### A comparison of lattice parameter a and density among crystals of space group Cm

For 6 crystals of space group Cm, the lattice parameter a and density were calculated with HSEsol using the unnamed code, and the results are collected in the following table. The column for the mean atomic mass requires no calculation, as its values are determined by the chemical formula alone.

```
crystal     a (Å)  mean atomic mass (u)  density (g/cm³)
ZnGaCuS3     6.51                    49              4.4
GaCdCuS3     6.70                    57              4.7
Cu4SiGeTe6   7.24                    93              6.0
TiW2CN2      7.43                    76             13.0
NbW2CN2      7.52                    83             13.7
TaW2CN2      7.52                    98             16.0
```

In these crystals, a higher density generally goes along with a larger lattice parameter a. The two ends of the range in density are marked by TaW2CN2, with 16.0 g/cm³, and by ZnGaCuS3, with 4.4 g/cm³.